Shear modulus, density and volume per atom across crystals that contain fluorine

These are calculated values, not measured ones: shear modulus, density and volume per atom for 6 crystals that contain fluorine, computed with PET-OMAD-S+D3(BJ) using UPET 0.3.1.

<table>
<tr><th>crystal</th><th>structure</th><th>shear modulus (GPa)</th><th>density (g/cm³)</th><th>volume per atom (Å³)</th></tr>
<tr><td>CsKPtF6</td><td>F-43m</td><td>8.0</td><td>5.11</td><td>17.4</td></tr>
<tr><td>CsKPdF6</td><td>F-43m</td><td>8.0</td><td>4.20</td><td>17.2</td></tr>
<tr><td>CsKNiF6</td><td>F-43m</td><td>8.1</td><td>3.83</td><td>16.6</td></tr>
<tr><td>LaOF</td><td>P4/nmm</td><td>68.4</td><td>5.88</td><td>16.4</td></tr>
<tr><td>LaOF</td><td>R-3m</td><td>84.9</td><td>6.00</td><td>16.0</td></tr>
<tr><td>LaOF</td><td>half-Heusler</td><td>161.3</td><td>6.10</td><td>15.8</td></tr>
</table>

Of these crystals, 3 contain potassium. Their mean shear modulus is 8.0 GPa, while the others have a mean of 104.9 GPa. The volume per atom and the shear modulus tend to move in opposite directions in this table.